We now look at 10 crystals that contain strontium. Their Debye temperature, elastic constant C11 and elastic constant C12, as given below, come from LDA calculations carried out in GPAW.

| crystal | structure | elastic Debye temperature (K) | C11 (GPa) | C12 (GPa) |
|---|---|---|---|---|
| SrHfO3 | cubic perovskite | 522.64 | 405 | 79.29 |
| SrO | rock salt | 452.82 | 207 | 51.75 |
| SrCaO2 | R-3m | 537.31 | 202 | 65.20 |
| SrAgAs | P6_3/mmc | 282.26 | 150 | 57.58 |
| SrCu2Se2 | I4/mmm | 247.46 | 140 | 30.71 |
| SrLiAs | P-6m2 | 319.26 | 103 | 26.70 |
| SrAlGeH | P3m1 | 402.14 | 154 | 42.23 |
| SrMgO2 | R-3m | 524.90 | 190 | 93.05 |
| Sr2ZrSnO6 | Fm-3m | 564.42 | 345 | 91.68 |
| SrB6 | Pm-3m | 872.24 | 447 | 17.24 |

There is a general tendency for the elastic constant C11 to be higher in crystals whose Debye temperature is higher. An exception appears with SrCaO2 and SrHfO3. The elastic constant C11 of SrCaO2 is lower (202 GPa, against 405 GPa for SrHfO3), even though SrCaO2 has the higher Debye temperature (537.31 K, against 522.64 K).